For 20 crystals of three elements, the table gives the maximum atomic spin moment and band gap on the k-point mesh calculated with r2SCAN in VASP. Relaxation of the structures had been done with PBE+U in advance. A gap below 0.1 eV counts as zero.

```
crystal   structure  max. spin moment of an atom (μB)  gap on the k-point mesh (eV)
Ni3AsF12      Im-3m                               1.6                          0.00
Mn2Au5O6      P-31m                               3.8                          0.00
CdCo2O3      P2_1/m                               2.5                          0.00
FeHgF4       I4/mcm                               3.8                          0.00
Ti2MnO4      spinel                               4.4                          0.00
Mn2Ir2O7      Fd-3m                               4.4                          0.00
MnHg4O5        P3m1                               4.4                          0.00
V3CuO7          R-3                               0.9                          0.00
MgMn4O9        P4/n                               3.5                          0.00
V3SiO8         I222                               1.2                          0.16
Fe2Mo2O7       Fdd2                               3.6                          0.35
Na2Mn3O4       C2/c                               4.4                          0.47
MnFeF4        P-4m2                               4.6                          0.86
CoBi2O4    P4_2/mbc                               2.7                          0.91
Ta2Co4O9      P-3c1                               2.7                          1.00
Ca3Mn2O6       R-3c                               4.4                          1.48
Na5NiO4      Pmn2_1                               1.9                          1.49
Ti2NiO5        Cmcm                               1.7                          1.58
SrCr2F8        C2/m                               2.9                          1.87
V2Se2O11       C2/c                               0.0                          2.14
```

In these data, maximum atomic spin moment and band gap on the k-point mesh do not appear to be related in any clear way.